Calculated band gap and mean nearest-neighbour distance of crystals of three elements

For 12 crystals of three elements, we collect here the band gap and mean nearest-neighbour distance as calculated with WC using SIESTA. Only the mean atomic mass is not computed here. It is fixed by the formula of each crystal. It is common for WC to underestimate band gaps compared with measurement.

```
crystal   structure  band gap (eV)  mean atomic mass (u)  mean nearest-neighbour distance (Å)
HgGeH6        Fm-3m          0.000                    35                                1.757
SrHfO3          R3m          3.651                    63                                2.205
YAgO2         P-6m2          0.000                    57                                2.290
AlInP2        P-4m2          1.518                    51                                2.433
Sr3CaO4       Pm-3m          3.186                    46                                2.528
SiGe4Sn3         Cm          0.000                    84                                2.531
HfVMn          Imma          0.000                    95                                2.620
Mg2Cu3Ag       R-3m          0.000                    58                                2.641
Ge3SnSe4       C2/m          0.000                    82                                2.795
MgHgTe2       P-4m2          0.754                   120                                2.809
CsLaCl4        R-3m          4.129                    69                                2.931
GeSnTe2      P4/mmm          0.000                   112                                3.079
```

The mean nearest-neighbour distance spans from 1.757 Å for HgGeH6 up to 3.079 Å for GeSnTe2. Broadly, crystals with a larger mean nearest-neighbour distance also tend to have a higher mean atomic mass. Not every crystal follows this pattern. Compare Sr3CaO4 and SrHfO3, whose mean nearest-neighbour distance values are 2.528 Å and 2.205 Å, respectively. Although the mean nearest-neighbour distance of Sr3CaO4 is larger, its mean atomic mass (46 u) is lower than that of SrHfO3 (63 u). With a mean nearest-neighbour distance of 2.795 Å for Ge3SnSe4 and 2.809 Å for MgHgTe2, the two are almost alike in this respect, but their mean atomic mass is quite different: 82 u against 120 u.